**Calculated values of substitution energy and density of states near the Fermi level for zinc-doped crystals**

For 14 zinc-doped crystals, we calculated the substitution energy and density of states near the Fermi level with PBEsol, using SIESTA. The results are given below.

| crystal | crystal structure | defect | substitution energy (eV) | DOS within 0.4 eV of the Fermi level (states/eV per atom) |
|---|---|---|---|---|
| PdSb | NiAs type | Zn-doped, cell of 32 atoms | 0.8 | 0.442 |
| InHg | R-3m | Zn-doped, +2.4% biaxial strain in the (0001) plane, cell of 32 atoms | 0.8 | 0.410 |
| TiAl3Cu | P3m1 | Zn-doped, cell of 30 atoms | 0.3 | 0.558 |
| Ru | fcc | Zn-doped, cell of 27 atoms | -0.2 | 0.990 |
| Ni | fcc | Zn-doped, cell of 27 atoms | -0.5 | 1.460 |
| Li11Mg | P-6m2 | Zn-doped, cell of 48 atoms | 0.0 | 0.436 |
| SnP | rock salt | Zn-doped, cell of 32 atoms | 0.3 | 0.298 |
| Sc3In | Cu3Au type | Zn-doped, cell of 32 atoms | 0.8 | 1.399 |
| NbAl12 | Im-3 | Zn-doped, cell of 26 atoms | 0.4 | 0.483 |
| Co3PdSi3Ge | R3 | Zn-doped, cell of 32 atoms | -0.8 | 0.330 |
| GaInTe2 | R-3m | Zn-doped, cell of 28 atoms | 0.3 | 0.319 |
| CoTe2 | Pnnm | Zn-doped, cell of 24 atoms | 0.3 | 0.685 |
| Ti3Al8Mo | Imm2 | Zn-doped, cell of 24 atoms | 0.1 | 0.563 |
| Cr3Ga | Pm-3n | Zn-doped, cell of 32 atoms | 0.5 | 0.640 |

Zn-doped PdSb and Zn-doped Li11Mg have nearly the same density of states near the Fermi level (0.442 states/eV per atom and 0.436 states/eV per atom) but clearly different values of the substitution energy (0.8 eV and 0.0 eV). The density of states near the Fermi level and the substitution energy show no clear relation in this set. For the 3 crystals that contain indium, the mean substitution energy is 0.6 eV. The remaining crystals average 0.1 eV.

Each defect is neutral, and its energy refers to exchange of atoms with the pure elements.